### Calculated effective electron mass, minimum direct gap and effective hole mass for crystals that contain selenium

The effective electron mass, minimum direct gap and effective hole mass below were calculated for 12 crystals that contain selenium with mBJ, using VASP 6.6.1. Relaxation of the structures was done earlier with r2SCAN, not with the method used here. Unlike the other columns, the mean atomic mass is taken from the formula.

| crystal | electron mass (mₑ) | minimum direct gap (eV) | hole mass (mₑ) | mean atomic mass (u) |
|---|---|---|---|---|
| Mg5TeSe4 (I-4m2) | 0.275 | 3.3 | 0.826 | 57 |
| In2SeS (Pmn2_1) | 0.384 | 2.2 | 0.686 | 85 |
| Mg3TeSe2 (P6_3mc) | 0.272 | 2.9 | 0.665 | 60 |
| Zn5SeS4 (I-4m2) | 0.253 | 3.4 | 0.594 | 53 |
| MgCd2Se3 (Cmc2_1) | 0.219 | 2.5 | 0.594 | 81 |
| BeCdSeS (Pmm2) | 0.270 | 2.7 | 0.535 | 58 |
| GaInSe2 (I222) | 0.460 | 0.4 | 0.505 | 86 |
| MgSc4ZnSe8 (F-43m) | 0.421 | 1.4 | 0.505 | 64 |
| Zn3TeSe2 (P6_3mc) | 0.194 | 1.9 | 0.427 | 80 |
| Cd4Hg2SeS5 (P3m1) | 0.184 | 1.0 | 0.426 | 91 |
| Zn6Te5Se (P31m) | 0.189 | 2.3 | 0.384 | 92 |
| Cd2TeSe (P-4m2) | 0.155 | 1.6 | 0.348 | 108 |

Of all entries, Zn5SeS4 has the largest minimum direct gap (3.4 eV) and GaInSe2 the smallest minimum direct gap (0.4 eV). Where the mean atomic mass is higher, the minimum direct gap is usually smaller.

Zn6Te5Se goes against this: its mean atomic mass is higher than that of MgSc4ZnSe8 (92 u against 64 u), yet its minimum direct gap is larger (2.3 eV against 1.4 eV). Likewise, Cd2TeSe has a higher mean atomic mass than GaInSe2 (108 u against 86 u), yet its minimum direct gap is larger, at 1.6 eV against 0.4 eV. With 85 u and 86 u, In2SeS and GaInSe2 are close in mean atomic mass, while their minimum direct gap is clearly apart (2.2 eV and 0.4 eV).